Point defects in crystals that contain lead: change in volume per atom and distance to the site's neighbours

We calculated the change in volume per atom and distance to the site's neighbours of 9 point defects in crystals that contain lead with PBEsol, using VASP. The results are shown in the table below.

```
crystal,crystal structure,defect,change in volume (%),mean distance to neighbours (Å)
PbTiO3,P4mm,16.7% H,-3.3,2.0301
WPb2O5,C2/m,12.5% Sb,-2.0,2.3161
Sn2Pb3Se4S,R3m,8.33% P,-1.0,2.8849
MgPb2,P-6m2,12.5% Au,-0.7,3.3550
Pb8SeS7,P2/m,6.25% Sb,-0.6,2.8288
GePb4C3,P-4m2,8.33% B,-0.2,2.3240
Ni3Pb2S2,R-3m,"Fe-doped, cell of 28 atoms",-0.1,2.1904
ZrTi2Pb3O9,Pmm2,5.56% N,0.2,2.0810
Sn4PbSe5,I4/mmm,10% Cl,0.9,3.0622
```

If we compare the distance to the site's neighbours with the change in volume per atom, no clear pattern appears. Knowing one of them here does not tell us much about the other. On average, the distance to the site's neighbours is 2.1424 Å for the 3 crystals that contain oxygen and 2.7742 Å for all the others. The distance to the site's neighbours spans a range from 2.0301 Å for PbTiO3 with 16.7% H up to 3.3550 Å for MgPb2 with 12.5% Au. These are the smallest and largest values in the table. Looking only at the distance to the site's neighbours, we could hardly tell WPb2O5 with 12.5% Sb (2.3161 Å) from GePb4C3 with 8.33% B (2.3240 Å). Their change in volume per atom, however, is clearly different, with -2.0 % for WPb2O5 with 12.5% Sb and -0.2 % for GePb4C3 with 8.33% B.